## Calculated mean nearest-neighbour distance and shear modulus for crystals that contain selenium

Below are the mean nearest-neighbour distance and shear modulus of 9 crystals that contain selenium. All values were calculated with N12 using VASP.

```json
[
  {"crystal": "LiGaSe2 (I-42d)", "mean nearest-neighbour distance (Å)": 2.4385, "shear modulus (GPa)": 18.9},
  {"crystal": "LiGa2AgSe4 (I-4)", "mean nearest-neighbour distance (Å)": 2.4555, "shear modulus (GPa)": 19.1},
  {"crystal": "LiAlCd2Se4 (I-42m)", "mean nearest-neighbour distance (Å)": 2.4693, "shear modulus (GPa)": 17.6},
  {"crystal": "InCuSe2 (P3m1)", "mean nearest-neighbour distance (Å)": 2.4722, "shear modulus (GPa)": 18.8},
  {"crystal": "AlCd2AuSe4 (I-42m)", "mean nearest-neighbour distance (Å)": 2.4824, "shear modulus (GPa)": 16.8},
  {"crystal": "AlCd2AgSe4 (I-42m)", "mean nearest-neighbour distance (Å)": 2.4836, "shear modulus (GPa)": 17.9},
  {"crystal": "Mg2InAgSe4 (I-42m)", "mean nearest-neighbour distance (Å)": 2.5732, "shear modulus (GPa)": 15.6},
  {"crystal": "CaMgInAgSe4 (I-4)", "mean nearest-neighbour distance (Å)": 2.6035, "shear modulus (GPa)": 10.5},
  {"crystal": "Ca2InAgSe4 (I-42m)", "mean nearest-neighbour distance (Å)": 2.6576, "shear modulus (GPa)": 5.0}
]
```

In most cases, the crystals whose shear modulus is higher have a smaller mean nearest-neighbour distance. Not every pair follows this. For LiGa2AgSe4, the shear modulus is higher than for LiGaSe2 (19.1 GPa against 18.9 GPa), but the mean nearest-neighbour distance is larger (2.4555 Å against 2.4385 Å). Of the crystals in the table, 4 contain indium. Their mean shear modulus is 12.5 GPa, while the remaining ones average 18.1 GPa. The highest shear modulus in the table belongs to LiGa2AgSe4 (19.1 GPa), the lowest to Ca2InAgSe4 (5.0 GPa).